### Crystals of space group Aem2: lattice parameter c, transverse speed of sound and bulk modulus

Using UPET with PET-MAD-S 1.6, we calculated the lattice parameter c, transverse speed of sound and bulk modulus for 13 crystals of space group Aem2. The table shows what came out.

| crystal | c (Å) | transverse speed of sound (km/s) | bulk modulus (GPa) |
|---|---|---|---|
| Hf3TaSiGe | 9.2090 | 2.7 | 139 |
| ZnCu2GeS4 | 10.5283 | 2.7 | 75 |
| CuAg2AsSe4 | 10.5859 | 1.3 | 46 |
| CdCu2GeS4 | 10.8634 | 2.4 | 70 |
| ZnCu2GeSe4 | 11.1064 | 2.2 | 62 |
| CdCu2SiSe4 | 11.2344 | 1.9 | 57 |
| Mg2AlAgS4 | 11.3996 | 2.6 | 62 |
| Al3In3Sb2AsP3 | 11.6806 | 2.7 | 59 |
| CdCu2SiTe4 | 11.9436 | 1.7 | 49 |
| Cu2HgGeTe4 | 12.1282 | 1.6 | 47 |
| MgIn2SnAs4 | 12.1769 | 2.2 | 52 |
| CdCu2SnTe4 | 12.3367 | 1.6 | 44 |
| MgZnCdHgTe4 | 12.8185 | 1.7 | 40 |

On the whole, the transverse speed of sound goes up with the bulk modulus: where the bulk modulus is higher, the transverse speed of sound tends to be higher too. CdCu2GeS4 and Al3In3Sb2AsP3 go against this. Although CdCu2GeS4 has the higher bulk modulus of the two, 70 GPa against 59 GPa, its transverse speed of sound is lower, 2.4 km/s against 2.7 km/s. The highest bulk modulus belongs to Hf3TaSiGe (139 GPa). The lowest bulk modulus belongs to MgZnCdHgTe4 (40 GPa).